**Status of the reflectance at 589 nm and mean nearest-neighbour distance calculations for crystals of four elements**

I have now computed reflectance at 589 nm and mean nearest-neighbour distance for 9 crystals of four elements with HSE06, running VASP 6.6.1, and the results are collected in the following table.

```
crystal      structure  reflectance at 589 nm (%)  mean nearest-neighbour distance (Å)
ScAg2BiS4         P2/m                      30.69                               2.6815
ScAg2SbS4         P2/m                      39.33                               2.6686
ScAg2AsS4         P2/m                      40.58                               2.6182
Mg3ZnSe2S2        Cmm2                      13.38                               2.4378
AlGa2Ag3S6        P31m                      23.27                               2.4206
Al2TeSeS            Cc                      17.39                               2.3701
MgBeGe2P4          I-4                      27.15                               2.2752
CuBSeS      I2_12_12_1                      21.86                               2.0680
Rb2KNb3O9         P3m1                      12.71                               2.0513
```

I find the largest mean nearest-neighbour distance for ScAg2BiS4, at 2.6815 Å, and the smallest mean nearest-neighbour distance for Rb2KNb3O9, at 2.0513 Å. On the whole, a higher reflectance at 589 nm is mostly found in the crystals whose mean nearest-neighbour distance is larger. The trend fails for Mg3ZnSe2S2 and MgBeGe2P4. Mg3ZnSe2S2 leads in mean nearest-neighbour distance, 2.4378 Å to 2.2752 Å, and yet its reflectance at 589 nm of 13.38 % is lower than the 27.15 % of MgBeGe2P4.